For 6 crystals of two elements, the mean nearest-neighbour distance, Drude plasma energy and density were calculated with r2SCAN in VASP and are given in the table. Values of the mean atomic mass derive from the formula rather than from the calculations.

```
crystal           mean atomic mass (u)  mean nearest-neighbour distance (Å)  Drude plasma energy (eV)  density (g/cm³)
ZrCl2 (fluorite)                  54.0                               2.7402                      2.47            4.249
AlNi (P4/mmm)                     42.8                               2.4785                      7.35            6.069
AlCo (CsCl type)                  43.0                               2.4436                      3.84            6.351
CuMo (P4/mmm)                     79.7                               2.5748                      7.62            9.725
MgAu (P4/nmm)                    110.6                               2.7371                      7.76           10.028
PdIr (P4/mmm)                    149.3                               2.7340                      7.79           17.064
```

Where the Drude plasma energy is higher, the density is usually higher too. An exception is AlNi: its Drude plasma energy is higher than that of AlCo (7.35 eV against 3.84 eV), yet its density is lower (6.069 g/cm³ against 6.351 g/cm³).